### Comparing crystals of space group C2/m by density and mean nearest-neighbour distance

Here the calculated density and mean nearest-neighbour distance are shown for 12 crystals of space group C2/m. The values come from PBEsol calculations carried out in the unnamed code. The mean atomic mass is taken from the formula of each crystal and does not come from the calculations.

```
crystal     mean atomic mass (u)  density (g/cm³)  mean nearest-neighbour distance (Å)
Pb8Te4Se3S                152.31            8.310                                 3.07
NbTe2                     116.04            7.604                                 2.73
HfW2SnSe8                 108.05            7.677                                 2.56
Al3Cu2                     41.61            4.998                                 2.55
TaCu5                      83.11           11.040                                 2.52
Zn2SeS                     60.45            5.879                                 2.51
Ta2Nb3P5                   79.55            8.310                                 2.47
Ti3Co4Ag                   60.90            8.017                                 2.44
Co3Se4                     70.38            7.643                                 2.34
NbV3S8                     41.85            4.240                                 2.33
LaCO                       55.64            5.509                                 2.01
Si3CO8                     18.69            4.051                                 1.65
```

The mean atomic mass mostly follows the mean nearest-neighbour distance, so that a larger mean nearest-neighbour distance tends to come with a higher mean atomic mass. Co3Se4 and Al3Cu2 are one counterexample. The mean nearest-neighbour distance of Al3Cu2 (2.55 Å) is larger than that of Co3Se4 (2.34 Å), but the mean atomic mass of Al3Cu2 (41.61 u) is lower than that of Co3Se4 (70.38 u).